### Crystals that contain chlorine: band gaps

This page collects 13 crystals that contain chlorine together with their band gaps, which we calculated with LDA using GPAW 26.7.0. Before these calculations, all structures were relaxed with PBE. Note on the columns: the mean atomic mass follows from the formula alone and does not depend on the calculations.

| crystal | structure | band gap (eV) | mean atomic mass (u) |
|---|---|---|---|
| Li2MnCl4 | I4/mmm | 2.0 | 30 |
| LiCuCl2 | P3m1 | 0.9 | 35 |
| K2TaCl2F4 | P4/mmm | 0.0 | 45 |
| Rb5H4Cl | I4/mmm | 2.5 | 47 |
| KGeAsCl2 | P-6m2 | 0.0 | 52 |
| In4P3Cl3 | Cm | 0.0 | 66 |
| Sb4P3Cl3 | Cm | 0.0 | 69 |
| LiInTl2Cl6 | P-3m1 | 3.3 | 74 |
| Sr2Pb2As3Cl3 | Cm | 0.0 | 92 |
| Tl3SbCl6 | Fm-3m | 1.2 | 95 |
| Cs2Ag2I3Cl3 | Fmm2 | 0.3 | 97 |
| Cs3Tl2Cl5 | P4/mmm | 3.3 | 98 |
| Cs2Sn2I3Cl3 | P-4m2 | 0.7 | 99 |

The 3 crystals that contain thallium have a mean band gap of 2.6 eV, while the others average 0.6 eV. We could not find any clear connection between the band gap and the mean atomic mass in these crystals.